# Table of density and Poisson's ratio for crystals that contain gallium

The table contains 15 crystals that contain gallium together with their density and Poisson's ratio, which were calculated with PET-OMAD-S in UPET 0.3.1.

```
crystal               density (g/cm³)  Poisson's ratio
GaIr (Pnma)                    14.730             0.35
HfGaHg (P-6m2)                 13.375             0.34
AlGaBi2 (P-4m2)                 6.698             0.30
YGa2N3 (Immm)                   6.692             0.31
GaAgHg2S4 (Pmn2_1)              6.364             0.37
AlGa2In2N5 (C222_1)             6.084             0.30
Ga3In2Sb2As3 (Imm2)             5.543             0.29
Al2Ga3In5Sb10 (Pm)              5.399             0.28
AlGa2In2Sb5 (C222_1)            5.385             0.28
Ga7Sb3AsP3 (R3)                 5.119             0.26
GaAlSb2 (Pmc2_1)                4.901             0.27
Al2Ga2Sb3As (Pm)                4.838             0.26
Al4GaSb4As (Cm)                 4.430             0.26
AlGaSbP (Cm)                    4.284             0.27
LiGaS2 (P-3m1)                  3.608             0.27
```

The mean Poisson's ratio was 0.27 for the 8 crystals that contain antimony and 0.32 for the remaining ones. When the crystals were compared, those with a higher Poisson's ratio mostly also had a higher density. AlGaSbP and Ga7Sb3AsP3 went against this. With 0.27, AlGaSbP had a higher Poisson's ratio than Ga7Sb3AsP3, which had 0.26. Even so, the density of AlGaSbP, 4.284 g/cm³, was lower than that of Ga7Sb3AsP3, 5.119 g/cm³.